Calculated band gap and effective electron mass for crystals that contain zirconium

This table holds calculated band gap and effective electron mass for 15 crystals that contain zirconium. The method was LDA, run in GPAW 26.7.0. The geometries come from an earlier relaxation with PBE. Mean atomic mass comes from the chemical formula alone. No calculation was needed for it.

| crystal | structure | band gap (eV) | electron mass (mₑ) | mean atomic mass (u) |
|---|---|---|---|---|
| LiZrCuS3 | Cmcm | 0.436 | 0.49 | 43.0 |
| ZrCuAgS3 | Cmcm | 0.454 | 0.34 | 59.8 |
| ZrGeO4 | P-4m2 | 0.765 | 0.27 | 38.0 |
| ZrSiC2 | P6_3mc | 0.783 | 0.48 | 35.8 |
| ZrSnSe2S2 | C2 | 0.899 | 0.66 | 72.0 |
| Zr2Si2GeSnN8 | Pm | 1.732 | 0.68 | 38.7 |
| Ba2ZrTiO6 | Fm-3m | 2.211 | 0.60 | 51.0 |
| Ba4ZrHf2TiO12 | I4mm | 2.553 | 0.70 | 61.9 |
| ZrHf2SnO8 | Amm2 | 2.827 | 0.63 | 57.9 |
| ZrHf2TiO8 | P2 | 2.902 | 0.89 | 52.0 |
| ZrHfO4 | P4/mmm | 3.086 | 0.81 | 55.6 |
| ZrHf3O8 | C222 | 4.082 | 0.62 | 62.9 |
| ZrHfO4 | P-4m2 | 4.146 | 0.83 | 55.6 |
| Zr2GeO6 | C2 | 4.274 | 0.67 | 39.0 |
| Zr2GeO6 | C222 | 4.303 | 0.68 | 39.0 |

ZrHf2TiO8 has the largest effective electron mass in the table, at 0.89 mₑ. ZrGeO4 has the smallest effective electron mass, at 0.27 mₑ. Here effective electron mass and band gap mostly rise together. A larger effective electron mass usually comes with a larger band gap. Zr2Si2GeSnN8 and ZrHf3O8 break the pattern. With 0.68 mₑ against 0.62 mₑ, Zr2Si2GeSnN8 has the larger effective electron mass. Its band gap of 1.732 eV is smaller than the 4.082 eV of ZrHf3O8. The same happens with ZrHf2TiO8 and Zr2GeO6 (C222). Of the two, ZrHf2TiO8 has the larger effective electron mass: 0.89 mₑ as against 0.68 mₑ. But the band gap of ZrHf2TiO8 is smaller than that of Zr2GeO6 (C222), at 2.902 eV as against 4.303 eV. With 0.66 mₑ and 0.67 mₑ, ZrSnSe2S2 and Zr2GeO6 (C2) are nearly level in effective electron mass. In band gap they differ clearly: 0.899 eV against 4.274 eV. Split the table in two. The 6 crystals that contain hafnium have a mean effective electron mass of 0.75 mₑ. The others have a mean of 0.54 mₑ. Measured band gaps are usually larger than those calculated with LDA.